Collected below are 17 point defects in crystals that contain nitrogen and their gap between filled and empty levels and maximum atomic spin moment, each value the result of an r2SCAN calculation in VASP. These values rest on structures that had already been relaxed with a different method, PBEsol.

```
crystal       crystal structure                                                               defect  gap between filled and empty levels (eV)  max. spin moment of an atom (μB)
LiH2N                       I-4                                                                25% C                                       2.1                              0.42
Sc3GaN4                   P-43m                                         Sc vacancy, cell of 31 atoms                                       0.7                              0.46
Li4NF                    I4_1/a                                          F vacancy, cell of 23 atoms                                       0.5                              0.05
Na3Ca2LiI2N2               Fmmm                                           Sb-doped, cell of 30 atoms                                       0.4                              0.19
MgSiN2                   Pna2_1                                         Si vacancy, cell of 31 atoms                                       0.4                              0.58
Mg2GeSnN4                    Pc                                                               25% Cu                                       0.1                              0.55
NaNO3                      R-3c                                           Ge-doped, cell of 30 atoms                                       0.1                              0.22
InAlN2                       Cm  Si-doped, +1% biaxial strain in the (10-10) plane, cell of 32 atoms                                       0.0                              0.18
HfGe5N8                     I-4                           N vacancy (next to 3 Ge), cell of 27 atoms                                       0.0                              0.20
LiMgN                      Pnma                                  Li-on-Mg antisite, cell of 24 atoms                                       0.0                              0.14
ScAl5N6                      Cm                            N vacancy (site 1 of 6), cell of 35 atoms                                       0.0                              0.24
Si3Ge3N8                    P-6                                           In-doped, cell of 28 atoms                                       0.0                              0.15
Al3InN4                    P3m1                           Al vacancy (site 2 of 3), cell of 31 atoms                                       0.0                              0.54
AlN                 zinc blende                                          N vacancy, cell of 53 atoms                                       0.0                              0.03
NiCN2                      Cmcm                                    C-on-N antisite, cell of 32 atoms                                       0.0                              1.42
Sc2GaIn2N5                  R3m                                     N interstitial, cell of 31 atoms                                       0.0                              0.24
Al3NO3                     R-3m                                            C-doped, cell of 28 atoms                                       0.0                              0.39
```

In this table, gap between filled and empty levels and maximum atomic spin moment show no clear relation to each other. The C-on-N antisite in NiCN2 tops the list for maximum atomic spin moment with 1.42 μB, while the N vacancy in AlN comes last with 0.03 μB.